Crystals that contain lead: band gap and volume per atom

This table holds calculated band gap and volume per atom for 12 crystals that contain lead. The calculations used PBE and were run in VASP 6.6.1. Mean atomic masses are given from the formula and are not calculation results.

| crystal | structure | band gap (eV) | mean atomic mass (u) | volume per atom (Å³) |
|---|---|---|---|---|
| BaSr2Pb3O9 | P-3m1 | 0.000 | 71.88 | 16.08 |
| GePbSeS | Pmm2 | 0.000 | 97.72 | 26.71 |
| CaAl2PbO6 | P4/mmm | 0.000 | 39.72 | 10.91 |
| ScNb2AlPb4O12 | Amm2 | 2.373 | 63.93 | 13.36 |
| ZrSnPb2O6 | R3m | 2.960 | 72.03 | 14.68 |
| Pb3TeSe2 | P-3m1 | 0.572 | 151.19 | 31.76 |
| AlPbAsSe | P4/mmm | 0.000 | 97.02 | 24.47 |
| SrPbS2O8 | Pmc2_1 | 4.328 | 40.58 | 13.66 |
| CaPbPI | Pmm2 | 0.000 | 101.29 | 42.05 |
| Sc2Zn4CoPb4 | Pmm2 | 0.000 | 112.65 | 21.09 |
| Si6GePb | P3m1 | 0.000 | 56.04 | 22.94 |
| CaHfSnPbO6 | Pmm2 | 3.148 | 64.05 | 14.08 |

The mean atomic mass and the volume per atom tend to increase together in this table. An exception: ZrSnPb2O6 has a higher mean atomic mass than Si6GePb (72.03 u against 56.04 u), yet its volume per atom of 14.68 Å³ is smaller than the 22.94 Å³ of Si6GePb.

Of all crystals listed, CaPbPI has the largest volume per atom (42.05 Å³) and CaAl2PbO6 the smallest (10.91 Å³). The mean volume per atom is 13.79 Å³ for crystals that contain oxygen, of which there are 6. For the rest it is 28.17 Å³.

Densities from PBE are usually slightly too low, because the volumes are slightly larger than measured.